The table below lists the lattice parameters a of 6 crystals of space group P6_3mc, calculated with LDA in the unnamed plane-wave code. Unlike the other columns, the mean atomic mass is not a result of the calculations but is obtained from the formula of each crystal.

\begin{tabular}{lrr}
\hline
crystal & a (Å) & mean atomic mass (u) \\
\hline
SiC & 3.058 & 20 \\
ZnS & 3.742 & 49 \\
SnS2 & 3.631 & 61 \\
SnCl & 3.346 & 77 \\
CdI2 & 4.164 & 122 \\
PbI2 & 4.465 & 154 \\
\hline
\end{tabular}

PbI2 shows the largest lattice parameter a in the set, 4.465 Å, while the smallest lattice parameter a, 3.058 Å, is found for SiC. For most pairs of crystals in the table, the one with the larger lattice parameter a also has the higher mean atomic mass. ZnS and SnCl go against this tendency. ZnS has the larger lattice parameter a of the two (3.742 Å against 3.346 Å). Yet its mean atomic mass is lower: 49 u against 77 u.